The table below lists the lattice parameter b, lattice parameter a and density of states near the Fermi level of 6 crystals of space group Pmm2 that contain carbon, calculated with rev-vdW-DF2 in Quantum ESPRESSO 7.5.

| crystal | b (Å) | a (Å) | DOS within 0.2 eV of the Fermi level (states/eV per atom) |
|---|---|---|---|
| TaSiC2 | 2.8892 | 2.59 | 0.4 |
| GePb4C3 | 3.5023 | 2.84 | 0.5 |
| SiPb2C | 3.5648 | 3.17 | 0.3 |
| Si4GeC3 | 3.0328 | 2.83 | 0.1 |
| GeSn4C3 | 3.4977 | 3.03 | 0.2 |
| Si3GeC4 | 2.8549 | 2.61 | 0.2 |

As a tendency, a larger lattice parameter b went with a larger lattice parameter a in this table. TaSiC2 and Si3GeC4 went against the tendency. The lattice parameter b was larger for TaSiC2 (2.8892 Å) than for Si3GeC4 (2.8549 Å), while the lattice parameter a of TaSiC2 (2.59 Å) was smaller than that of Si3GeC4 (2.61 Å). The largest lattice parameter b in the table was found for SiPb2C, at 3.5648 Å. The smallest lattice parameter b was that of Si3GeC4, at 2.8549 Å.